### Comparing densities of states near the Fermi level across crystals of three elements

Here we look at 8 crystals of three elements. Their densities of states near the Fermi level were calculated with r2SCAN, using GPAW, and are given in the table. All crystal structures come from an earlier relaxation with r2SCAN+D3(BJ). We did not need any calculation for the mean atomic mass, because it comes straight from the formula.

```
crystal  structure  mean atomic mass (u)  DOS within 0.2 eV of the Fermi level (states/eV per atom)
SnTeS       P6_3mc                  92.8                                                       0.51
NbMoS4       P-6m2                  52.8                                                       0.45
ReWS4           Cm                  83.0                                                       0.45
TiTaSe4      P-3m1                  90.8                                                       0.43
ZrTaSe4      P-3m1                  98.0                                                       0.42
HfTaSe4      P-3m1                 112.6                                                       0.39
TaSnSe4      P-3m1                 102.6                                                       0.35
ZrTeSe2         Pm                  94.2                                                       0.11
```

SnTeS comes out with the highest density of states near the Fermi level in the table, 0.51 states/eV per atom, while ZrTeSe2 has the lowest, 0.11 states/eV per atom. In general, the density of states near the Fermi level goes down as the mean atomic mass goes up, although not in every case. This does not hold for HfTaSe4 and ZrTeSe2, though: the mean atomic mass of HfTaSe4 is higher (112.6 u compared with 94.2 u), yet its density of states near the Fermi level is higher than that of ZrTeSe2 (0.39 states/eV per atom compared with 0.11 states/eV per atom).